This table gives computed mean nearest-neighbour distance and density for 19 crystals that contain germanium. The calculations used SevenNet-l3i5 as implemented in SevenNet 0.13.0. The calculations do not produce the mean atomic mass. We obtain it from the formula of each crystal.

```
crystal	structure	mean atomic mass (u)	mean nearest-neighbour distance (Å)	density (g/cm³)
CeFeCoGe2	I-4m2	80	2.5095	8.1
Ge3SnO8	C2/m	39	1.9233	6.2
CoPtSi2Ge2	R-3m	76	2.3758	8.2
Si2Ge	P3m1	43	2.3956	3.3
ZnGeP2	I-42d	50	2.3645	4.0
Ge3Sb2Te3S3	Cm	85	2.5980	5.0
Pd6SiGe2	P-62c	90	2.5098	9.8
GeSnTe2	R-3m	112	3.0728	6.2
Ru5Si4Ge	R-3m	69	2.5165	8.8
Sr2AlGaGe2	Pmm2	70	2.8102	4.5
Si2GeSn	Pmm2	62	2.4560	4.2
Pt2Ge	P-62m	154	2.5191	16.1
AlCuGeAs2	Pmmm	63	2.5781	5.0
Si9Ge	I-4m2	33	2.3746	2.6
MgGeP2	R-3m	40	2.5590	3.7
Si3GeO8	Immm	24	1.7868	4.7
NiPtSiGe	P2_1/m	89	2.3728	10.1
GeO2	C2/m	35	1.8160	5.1
Zn3Pt3Ge2	Pm	116	2.5630	11.9
```

- Pt2Ge has the highest density in the table, at 16.1 g/cm³. Si9Ge has the lowest, at 2.6 g/cm³.
- A higher density usually goes with a higher mean atomic mass in this set.
- Ge3SnO8 and Sr2AlGaGe2 run against this trend. Ge3SnO8 has the higher density (6.2 g/cm³ against 4.5 g/cm³). Yet its mean atomic mass is lower (39 u against 70 u).
- Sr2AlGaGe2 is less dense than Ge3SnO8 despite its heavier atoms. The reason is the volume per atom, which is 25.70 Å³ for Sr2AlGaGe2 and 10.42 Å³ for Ge3SnO8. Since density is the mean atomic mass divided by this volume, the extra room outweighs the extra mass.
- For the 4 crystals that contain platinum, the density averages 11.6 g/cm³. For the others, it averages 5.4 g/cm³.

These calculations do not show whether all of these crystals can be made. Some exist only on paper.